The table lists the formation energy and band gap of 14 crystals that contain sulfur, calculated with PBE+D3(BJ) in Quantum ESPRESSO. The mean atomic mass is not a calculated result. It follows from the chemical formula.

```
crystal             formation energy (eV/atom)  band gap (eV)  mean atomic mass (u)
ZnGa2S4 (I-4)                           −0.837          2.406                  47.6
SnS2 (I-42d)                            −0.417          1.576                  60.9
Ga4SeS3 (P3m1)                          −0.681          1.376                  56.8
Al4TeSe2S (P3)                          −0.617          1.144                  53.2
GaInSeS (Cm)                            −0.555          1.047                  73.9
AlGa2In3Se4S2 (Cm)                      −0.578          0.851                  74.2
InBi3Se3S3 (R3m)                        −0.462          0.456                 107.5
Al8Te2Se3S3 (P3m1)                      −0.616          0.422                  50.3
Bi2TeSeS (Pm)                           −0.342          0.392                 131.3
As4Te3S3 (R3m)                          −0.108          0.285                  77.9
AuSO3 (P2_1/m)                          −0.386          0.279                  55.4
InSb3Se3S3 (R3m)                        −0.364          0.186                  81.3
GaCuSb2S5 (P3m1)                        −0.363          0.000                  59.7
BiS2 (P6_3/mmc)                         −0.059          0.000                  91.0
```

Crystals with a higher formation energy mostly have a smaller band gap. One exception is SnS2 against Al8Te2Se3S3: SnS2 has the higher formation energy (−0.417 eV/atom against −0.616 eV/atom), yet its band gap is larger (1.576 eV against 0.422 eV). The formation energy is highest for BiS2, at −0.059 eV/atom, and lowest for ZnGa2S4, at −0.837 eV/atom. For the 5 crystals that contain gallium, the mean formation energy is −0.603 eV/atom, compared with −0.375 eV/atom for the others.